# Crystals of two elements: density, degree of spin polarisation near the Fermi level and volume per atom

None of the numbers in this table were measured. They are the density, degree of spin polarisation near the Fermi level and volume per atom of 14 crystals of two elements, computed with PBE+D3(BJ) in GPAW. One column is different in kind: the mean atomic mass is simply worked out from the formula of each crystal.

```json
[
  {"crystal": "CeTe3 (Cmcm)", "density (g/cm³)": 7.3, "mean atomic mass (u)": 131, "degree of spin polarisation (%)": 82, "volume per atom (Å³)": 29.60},
  {"crystal": "FeTe (P4/nmm)", "density (g/cm³)": 7.5, "mean atomic mass (u)": 92, "degree of spin polarisation (%)": 21, "volume per atom (Å³)": 20.38},
  {"crystal": "MoBr3 (P6_3/mcm)", "density (g/cm³)": 5.0, "mean atomic mass (u)": 84, "degree of spin polarisation (%)": 28, "volume per atom (Å³)": 27.98},
  {"crystal": "TiBr3 (P-1)", "density (g/cm³)": 4.5, "mean atomic mass (u)": 72, "degree of spin polarisation (%)": 100, "volume per atom (Å³)": 26.55},
  {"crystal": "TiBr3 (R-3)", "density (g/cm³)": 4.5, "mean atomic mass (u)": 72, "degree of spin polarisation (%)": 100, "volume per atom (Å³)": 26.49},
  {"crystal": "VSe2 (P6_3/mmc)", "density (g/cm³)": 6.0, "mean atomic mass (u)": 70, "degree of spin polarisation (%)": 33, "volume per atom (Å³)": 19.21},
  {"crystal": "RuS2 (CdI2 type)", "density (g/cm³)": 5.7, "mean atomic mass (u)": 55, "degree of spin polarisation (%)": 14, "volume per atom (Å³)": 16.10},
  {"crystal": "CuCl2 (CdI2 type)", "density (g/cm³)": 3.8, "mean atomic mass (u)": 45, "degree of spin polarisation (%)": 98, "volume per atom (Å³)": 19.62},
  {"crystal": "CuCl2 (R-3m)", "density (g/cm³)": 3.8, "mean atomic mass (u)": 45, "degree of spin polarisation (%)": 97, "volume per atom (Å³)": 19.66},
  {"crystal": "VCl3 (R-3)", "density (g/cm³)": 3.0, "mean atomic mass (u)": 39, "degree of spin polarisation (%)": 100, "volume per atom (Å³)": 21.82},
  {"crystal": "TiCl3 (R-3)", "density (g/cm³)": 2.9, "mean atomic mass (u)": 39, "degree of spin polarisation (%)": 100, "volume per atom (Å³)": 22.22},
  {"crystal": "TiN (I4/mmm)", "density (g/cm³)": 4.6, "mean atomic mass (u)": 31, "degree of spin polarisation (%)": 4, "volume per atom (Å³)": 11.08},
  {"crystal": "CoO2 (CdI2 type)", "density (g/cm³)": 5.1, "mean atomic mass (u)": 30, "degree of spin polarisation (%)": 61, "volume per atom (Å³)": 9.93},
  {"crystal": "VO2 (CdI2 type)", "density (g/cm³)": 4.2, "mean atomic mass (u)": 28, "degree of spin polarisation (%)": 100, "volume per atom (Å³)": 10.88}
]
```

As a rule of thumb, the density runs against the degree of spin polarisation near the Fermi level here. A crystal whose degree of spin polarisation near the Fermi level is higher mostly has a density that is lower. The tendency does not hold everywhere. Compared with TiN, CeTe3 has a higher degree of spin polarisation near the Fermi level (82 % against 4 %) but a higher density (7.3 g/cm³ against 4.6 g/cm³). If we separate the 4 crystals that contain chlorine from the rest, the mean degree of spin polarisation near the Fermi level comes to 99 % for that group and 54 % for the others.